**Sheets that contain tellurium, calculated mean nearest-neighbour distance and work function**

Values of mean nearest-neighbour distance and work function are given for 10 sheets that contain tellurium. All were obtained from PBE+D3(BJ) calculations performed with VASP.

| crystal | form | mean nearest-neighbour distance (Å) | work function (eV) |
|---|---|---|---|
| In3Te4 | single layer | 2.9373 | 4.92 |
| ZrTe2 | 5 layers | 2.8893 | 4.86 |
| HfTeSe | 5 layers | 2.7336 | 4.86 |
| TiTe2 | 4 layers | 2.7500 | 4.83 |
| InSbTe3 | single layer | 2.9607 | 4.94 |
| FeTe | 2 layers | 2.5531 | 4.32 |
| NiTe | 3 layers | 2.4798 | 4.50 |
| Sc2Te2Se | 2 layers | 2.8182 | 5.08 |
| TaVTe4 | 2 layers | 2.7232 | 4.49 |
| MoTe2 | 2 layers | 2.7317 | 4.43 |

The work function ranges from 4.32 eV for FeTe to 5.08 eV for Sc2Te2Se. Crystals with a larger work function generally have a larger mean nearest-neighbour distance as well. Although NiTe has a larger work function than MoTe2 (4.50 eV and 4.43 eV), its mean nearest-neighbour distance of 2.4798 Å is smaller than the 2.7317 Å of MoTe2.